The table lists the density, volume per atom and band gap of 10 crystals of space group P6_3mc, calculated with PBE in VASP. The mean atomic mass is given by the composition alone and requires no calculation of the crystal.

```
crystal	density (g/cm³)	volume per atom (Å³)	band gap (eV)	mean atomic mass (u)
CaPtSe2	7.2	22.56	0.00	98
AlIn2As3	4.9	27.45	0.00	80
CdHg2S3	6.3	26.73	0.00	102
ZrO	5.7	15.64	0.00	54
AlGa2Sb3	4.9	30.03	0.04	89
AlGa2As3	4.6	23.62	0.52	65
Zn2CdSe3	5.2	25.69	0.73	80
Cd4SeS3	4.8	27.02	0.95	78
AlGa2P3	3.4	20.86	1.42	43
ZnBe2Se3	4.6	19.43	2.39	53
```

Along the series AlGa2P3 1.42 eV, AlGa2As3 0.52 eV, AlGa2Sb3 0.04 eV, in which a single element descends one group, each step gives a lower value of the band gap. As the density increases, the band gap tends to decrease. Take Zn2CdSe3 and AlIn2As3. The density of Zn2CdSe3 is higher, 5.2 g/cm³ against 4.9 g/cm³, but its band gap, 0.73 eV, is larger than that of AlIn2As3, 0.00 eV. A mean band gap of 1.02 eV applies to the 4 crystals that contain selenium, while the rest average 0.33 eV. As is common for PBE, the calculated band gaps tend to fall below the measured ones.